# Crystals that contain germanium: calculated elastic constant C12 and minimum optical phonon frequency

What follows is a table of 9 crystals that contain germanium with their elastic constant C12 and minimum optical phonon frequency, each value calculated with LDA in CP2K.

```
crystal     structure  C12 (GPa)  min. optical phonon at Γ (cm⁻¹)
GeBi2Te3S         R3m         25                             38.3
Ge5Pb           I-4m2         26                             47.4
GeBi2Te2S2        R3m         28                             39.4
ZnGeTe2          R-3m         42                             44.5
Si5GeSn2        P-42m         51                             74.0
Ge2TeSe        P4/mmm         61                           -110.2
ZrGeTe         P4/nmm         68                             93.5
MoSiGe           I4mm        112                            198.3
ZnGeN2          P-6m2        551                           -221.4
```

ZnGeN2 comes out with the highest elastic constant C12 in the table (551 GPa), and GeBi2Te3S with the lowest elastic constant C12 (25 GPa). Between the elastic constant C12 and the minimum optical phonon frequency I can see no clear relation in this table. Negative values in the phonon table are imaginary frequencies rather than real ones. Wherever they turn up, the structure cannot be stable in this form.